## On the ionisation energy, minimum direct gap and electron affinity of films that contain cadmium

For 19 films that contain cadmium, the table gives the ionisation energy, minimum direct gap and electron affinity as calculated with LDA in VASP. Relaxation of the crystal structures had been done with PBEsol before the present calculations.

| crystal | crystal structure | film | ionisation energy (eV) | minimum direct gap (eV) | electron affinity (eV) |
|---|---|---|---|---|---|
| CdO(10-10) | wurtzite | 15.7 Å | 6.00 | 0.15 | 5.84 |
| Cd2SnO4(010) | Pbam | 14.9 Å | 6.25 | 0.52 | 5.73 |
| SrCdSnH2(11-20) | P3m1 | 14.2 Å | 4.34 | 0.65 | 4.10 |
| Na2CdSnTe4(100) | I-42m | 12.3 Å | 5.68 | 0.74 | 4.94 |
| CdGeAs2(110) | I-42d | 8.4 Å | 5.16 | 0.77 | 4.65 |
| BaCdAsF(100) | P4/nmm | 8.8 Å | 3.78 | 0.90 | 2.88 |
| HgCdSe2(11-20) | P3m1 | 8.7 Å | 5.81 | 1.02 | 4.79 |
| Zn3CdHgSe5(100) | Imm2 | 8.2 Å | 5.64 | 1.10 | 4.54 |
| CdTe(10-10) | wurtzite | 11.9 Å | 5.44 | 1.17 | 4.27 |
| CdHgTeSe(11-20) | P3m1 | 6.7 Å | 5.70 | 1.20 | 4.50 |
| Cd5Te4Se(010) | R3m | 6.8 Å | 5.50 | 1.38 | 4.12 |
| CdSnTeSe(11-20) | R3m | 6.4 Å | 5.06 | 1.43 | 3.82 |
| Cd5Se2S3(11-20) | R3m | 8.4 Å | 6.07 | 1.44 | 4.63 |
| ZnCdSe2(11-20) | R3m | 8.3 Å | 5.92 | 1.49 | 4.44 |
| ZnCd2SeS2(100) | I-4m2 | 4.1 Å | 5.83 | 1.86 | 3.98 |
| ZnBe2CdTe3Se(010) | Cm | 10.3 Å | 5.68 | 1.99 | 3.80 |
| CdCN2(110) | I-42d | 6.9 Å | 6.32 | 2.90 | 3.85 |
| CdPbF4(001) | – | 8 Å, Cd at the surface | 7.59 | 3.91 | 4.06 |
| SrCdF4(11-20) | R-3m | 4.0 Å | 7.45 | 4.45 | 3.10 |

No crystal here exceeds SrCdF4(11-20) in minimum direct gap, and none falls below CdO(10-10). As a tendency, the electron affinity is smaller in those crystals whose minimum direct gap is larger. The tendency does not hold for ZnCdSe2(11-20) and BaCdAsF(100). Although ZnCdSe2(11-20) has a larger minimum direct gap (1.49 eV, compared with 0.90 eV), its electron affinity is larger: 4.44 eV against 2.88 eV. The mean minimum direct gap is 3.09 eV for the 3 crystals that contain fluorine and 1.24 eV for the others.